The table listed the outward shift of the neighbours, maximum gap near the Fermi level and defect formation energy of 10 point defects in crystals that contain gallium, calculated with PBE in VASP.

```
crystal     crystal structure                                             defect  mean outward shift of neighbours (Å)  max. gap near the Fermi level (eV)  defect formation energy (eV)
AlGaIn2S6                  R3  Ga-on-In antisite (site 2 of 2), cell of 30 atoms                                  -0.1                                0.58                          0.08
ZnGa2Te4                  I-4                Ga-on-Zn antisite, cell of 35 atoms                                   0.0                                0.82                          0.68
Al4GaP5                   R3m          P vacancy (site 2 of 5), cell of 29 atoms                                  -0.2                                0.87                          3.50
Al5GaAs6                 Pmm2         Al vacancy (site 1 of 3), cell of 23 atoms                                   0.2                                1.25                          3.34
Al3Ga2InN6                 Cm         Al vacancy (site 3 of 3), cell of 35 atoms                                   0.3                                1.37                          8.78
GaIn2BiO6                  R3         In vacancy (site 1 of 2), cell of 29 atoms                                   0.2                                1.40                          5.28
Al5GaN6                    Cm         Al vacancy (site 2 of 5), cell of 35 atoms                                   0.2                                2.59                          9.07
Al2GaN3                  P3m1  Ga-on-Al antisite (site 3 of 4), cell of 48 atoms                                   0.1                                2.76                          1.91
Al2GaInO6                  R3  Ga-on-Al antisite (site 2 of 2), cell of 40 atoms                                   0.1                                2.89                          3.02
Al2GaBN4                 Fmm2  Ga-on-Al antisite (site 1 of 2), cell of 32 atoms                                   0.1                                2.91                          1.86
```

The outward shift of the neighbours ranged from -0.2 Å for the P vacancy in Al4GaP5 to 0.3 Å for the Al vacancy in Al3Ga2InN6. The crystals with the higher defect formation energy generally also had the larger outward shift of the neighbours. Compared with the Ga-on-Al antisite in Al2GaBN4, the P vacancy in Al4GaP5 had a higher defect formation energy, 3.50 eV against 1.86 eV, but a smaller outward shift of the neighbours, -0.2 Å against 0.1 Å, contrary to the tendency. The defects were taken as neutral, and their energies were given for atoms exchanged with the pure elements.